For 8 films with (10-10) faces, the minimum direct gap, ionisation energy and mean nearest-neighbour distance were calculated with PBE using GPAW 26.7.0. The values are given below.

```json
[
  {"crystal": "GaAs(10-10)", "crystal structure": "wurtzite", "film": "14.0 Å", "minimum direct gap (eV)": 0.7, "ionisation energy (eV)": 4.894, "mean nearest-neighbour distance (Å)": 2.47},
  {"crystal": "ZnS(10-10)", "crystal structure": "P6_3mc", "film": "7.8 Å", "minimum direct gap (eV)": 0.9, "ionisation energy (eV)": 5.118, "mean nearest-neighbour distance (Å)": 2.24},
  {"crystal": "VGaC2(10-10)", "crystal structure": "P6_3mc", "film": "5.7 Å", "minimum direct gap (eV)": 0.8, "ionisation energy (eV)": 5.249, "mean nearest-neighbour distance (Å)": 1.90},
  {"crystal": "ZnSe(10-10)", "crystal structure": "wurtzite", "film": "7.0 Å", "minimum direct gap (eV)": 1.8, "ionisation energy (eV)": 5.718, "mean nearest-neighbour distance (Å)": 2.40},
  {"crystal": "CdS(10-10)", "crystal structure": "wurtzite", "film": "14.6 Å", "minimum direct gap (eV)": 1.3, "ionisation energy (eV)": 5.943, "mean nearest-neighbour distance (Å)": 2.52},
  {"crystal": "ScAl3O6(10-10)", "crystal structure": "P-3m1", "film": "10.9 Å", "minimum direct gap (eV)": 3.1, "ionisation energy (eV)": 6.196, "mean nearest-neighbour distance (Å)": 1.88},
  {"crystal": "ScInS3(10-10)", "crystal structure": "P6_3/mmc", "film": "3.6 Å", "minimum direct gap (eV)": 0.8, "ionisation energy (eV)": 6.237, "mean nearest-neighbour distance (Å)": 2.52},
  {"crystal": "KAlMo2O8(10-10)", "crystal structure": "P-3m1", "film": "9.7 Å", "minimum direct gap (eV)": 0.7, "ionisation energy (eV)": 6.332, "mean nearest-neighbour distance (Å)": 1.82}
]
```

The values of ionisation energy show no clear dependence on mean nearest-neighbour distance here.